## Elastic constant C33 and volume per atom in a set of crystals that contain gallium

For 12 crystals that contain gallium, the table lists the elastic constant C33 and volume per atom as computed with PET-OMat-S+D3(BJ). I ran all calculations in UPET 0.3.1.

| crystal | structure | C33 (GPa) | volume per atom (Å³) |
|---|---|---|---|
| TaGaC2 | P6_3mc | 241.64 | 13.48 |
| YGa2InN4 | I-4 | 156.96 | 13.96 |
| YGaN2 | P-4m2 | 171.12 | 14.61 |
| Ga3In2P5 | R3m | 149.58 | 22.30 |
| Al2GaIn3P6 | P3m1 | 148.39 | 22.79 |
| Al6GaAs7 | I-4m2 | 107.42 | 22.80 |
| GaAlAs2 | R3m | 139.12 | 22.86 |
| GaInS2 | P3m1 | 42.96 | 23.72 |
| GaInS2 | P6_3mc | 42.16 | 23.83 |
| GaInS2 | P-3m1 | 43.21 | 23.88 |
| Ga2TeSe | P-3m1 | 37.57 | 27.27 |
| Ga3Se3N | P-62m | 115.75 | 27.49 |

In general, the volume per atom is smaller where the elastic constant C33 is higher, although the trend is not strict. Compare Ga3Se3N and GaInS2 (P3m1). The elastic constant C33 of Ga3Se3N is higher (115.75 GPa against 42.96 GPa), but its volume per atom is larger (27.49 Å³ against 23.72 Å³), contrary to the tendency. Among the crystals, 3 contain sulfur. Their mean elastic constant C33 is 42.78 GPa, compared with 140.84 GPa for the others.